Crystals of two elements: calculated formation energy, volume per atom and density

We report the formation energy, volume per atom and density of 11 crystals of two elements, calculated at the MACE-MPA-0 level with MACE. The mean atomic mass comes from the formula alone and needs no calculation.

```
crystal,mean atomic mass (u),formation energy (eV/atom),volume per atom (Å³),density (g/cm³)
AlN (P4_2/mnm),20.5,-1.424,11.1,3.1
Al2Cu (Cmcm),39.2,-0.057,14.6,4.5
Al3Co2 (P-3m1),39.8,-0.460,13.7,4.8
AlNi (C2/m),42.8,-0.478,12.2,5.8
Sn2O3 (P2_1/c),57.1,-1.590,14.6,6.5
AlRh (C2/m),64.9,-0.920,13.9,7.7
LiAu (CsCl type),102.0,-0.544,15.4,11.0
CuAu (CsCl type),130.3,-0.040,15.1,14.3
Pd2Pt (P-3m1),136.0,-0.023,15.5,14.6
ZrIr2 (cubic Laves),158.6,-0.684,17.1,15.4
FeAu7 (Im-3m),179.3,0.138,17.8,16.8
```

The ranking by density follows the ranking by mean atomic mass exactly. For the 5 crystals that contain aluminium, the density averages 5.2 g/cm³. The other crystals average 13.1 g/cm³. FeAu7 shows the highest density in the table, at 16.8 g/cm³, while AlN shows the lowest, at 3.1 g/cm³.